Crystals of space group P4mm that contain oxygen compared by lattice parameters a

For 7 crystals of space group P4mm that contain oxygen, we calculated lattice parameters a with PBE+D3, using SIESTA. The results are given in the following table. Unlike the other columns, the mean atomic mass is taken from the formula and not from the calculations.

```
crystal   a (Å)  mean atomic mass (u)
CdSnO2    4.044                 65.78
Bi2IBrO2  4.029                109.46
MgSnO2    3.922                 43.75
Sb2IBrO2  3.916                 80.39
ZnSnO2    3.912                 54.02
In2IBrO2  3.881                 78.07
As2IBrO2  3.696                 64.77
```

The lattice parameter a does not follow the mean atomic mass in any evident way for this set of crystals. At the upper end of the lattice parameter a column stands CdSnO2 with 4.044 Å. At the lower end stands As2IBrO2 with 3.696 Å.